The following table holds results for 7 films with (100) faces that contain nickel, namely their density of states near the Fermi level, mean nearest-neighbour distance and surface energy. These were computed with PBEsol in VASP 6.6.1.

```
crystal	crystal structure	film	DOS within 0.2 eV of the Fermi level (states/eV per atom)	mean nearest-neighbour distance (Å)	surface energy (J/m²)
Ni3Pd(100)	Pmmn	8.3 Å	1.963	2.4779	2.0
Ni4WMo(100)	C2/m	3.8 Å	1.873	2.5535	3.0
Ni3Ru(100)	Pmmn	4.1 Å	1.787	2.4130	2.3
HfCoNiSi2(100)	P4/nmm	5.5 Å	0.951	2.3027	2.7
Al2CoNi(100)	Pmma	4.0 Å	0.789	2.4448	2.1
CoNiB2(100)	C2/m	3.6 Å	0.600	1.9474	2.5
Co2NiSi6(100)	Immm	7.5 Å	0.519	2.2977	1.9
```

The density of states near the Fermi level mostly follows the mean nearest-neighbour distance, so that a larger mean nearest-neighbour distance tends to come with a higher density of states near the Fermi level. This does not hold for Ni4WMo(100) and Ni3Pd(100). Although Ni4WMo(100) has the larger mean nearest-neighbour distance of the two (2.5535 Å against 2.4779 Å), its density of states near the Fermi level is lower, at 1.873 states/eV per atom against 1.963 states/eV per atom.